Table of density of states near the Fermi level and defect formation energy for point defects in crystals that contain silicon

For 13 point defects in crystals that contain silicon the calculated density of states near the Fermi level and defect formation energy are given below. The calculations used r2SCAN and were run in VASP 6.6.1.

\begin{tabular}{lrrrr}
\hline
crystal & crystal structure & defect & DOS within 0.4 eV of the Fermi level (states/eV per atom) & defect formation energy (eV) \\
\hline
LuTiSi & P4/nmm & Si-on-Ti antisite, cell of 24 atoms & 0.74 & 0.211 \\
ZrWSi & P-62m & Si vacancy (next to 3 W and 6 Zr), cell of 26 atoms & 0.70 & 3.701 \\
Ti2TaNbSi4 & Pmmm & Nb-on-Si antisite (site 2 of 2), cell of 32 atoms & 0.53 & 1.010 \\
TiReSi & P-62m & Si vacancy (6-fold site), cell of 26 atoms & 0.52 & 4.634 \\
Ti3TaSi4 & Pmmm & Si-on-Ti antisite (site 2 of 3), cell of 32 atoms & 0.51 & 1.657 \\
VSi2 & P6\_422 & V vacancy, cell of 26 atoms & 0.40 & 2.057 \\
Zr2PtIr3Si4 & P-4m2 & Ir-on-Zr antisite, cell of 40 atoms & 0.38 & 3.883 \\
Ti6AlSiC4 & P-6m2 & Al vacancy, cell of 47 atoms & 0.38 & 3.088 \\
MgSi2B2 & Pnnm & Si vacancy, cell of 29 atoms & 0.28 & 3.910 \\
TiTaSi4 & F222 & Ti vacancy, cell of 47 atoms & 0.28 & 3.979 \\
Si7C & P-4m2 & Si vacancy (site 1 of 4), cell of 31 atoms & 0.16 & 3.253 \\
Si7Ge2SnC6 & Pm & Sn-on-Si antisite (site 7 of 7), cell of 32 atoms & 0.09 & 2.443 \\
Si7Ge3Sn2 & P3m1 & Ge-on-Si antisite (site 7 of 7), cell of 36 atoms & 0.09 & -0.052 \\
\hline
\end{tabular}

Density of states near the Fermi level and defect formation energy do not appear to be connected in any clear way here.

Here the defects carry no charge, and the energies assume that atoms are exchanged with the pure elements.